**Calculated volume per atom and density of states near the Fermi level of crystals that contain titanium**

Calculations with PBEsol in Quantum ESPRESSO gave the volume per atom and density of states near the Fermi level of 13 crystals that contain titanium. The table shows the results.

```
crystal       structure  volume per atom (Å³)  DOS within 0.2 eV of the Fermi level (states/eV per atom)
TiTa2C3           P-3m1                10.615                                                       0.31
TiVSi3Ge             C2                13.515                                                       0.34
NaLaTi2Se6       P4/mmm                23.971                                                       0.35
Zr2HfTi2N5          R3m                10.732                                                       0.37
TiPdSi2          P4/mmm                13.834                                                       0.47
HfTiVN3            P3m1                 9.732                                                       0.48
Zr2TiVSi4          Pmm2                15.830                                                       0.52
ZrTiSiGe           Pmm2                16.501                                                       0.52
TiCrP             P-62m                12.393                                                       0.53
Ti3Al4           I4/mmm                15.975                                                       0.79
MgTi            WC type                18.547                                                       1.07
Ti4Cu3Ir         P4/mmm                14.093                                                       1.18
TiCo2       cubic Laves                11.685                                                       1.35
```

The smallest volume per atom belongs to HfTiVN3 (9.732 Å³). The largest belongs to NaLaTi2Se6 (23.971 Å³). We find no clear link between the volume per atom and the density of states near the Fermi level here. TiPdSi2 and Ti4Cu3Ir have nearly the same volume per atom, 13.834 Å³ and 14.093 Å³. Their density of states near the Fermi level differs clearly: 0.47 states/eV per atom against 1.18 states/eV per atom.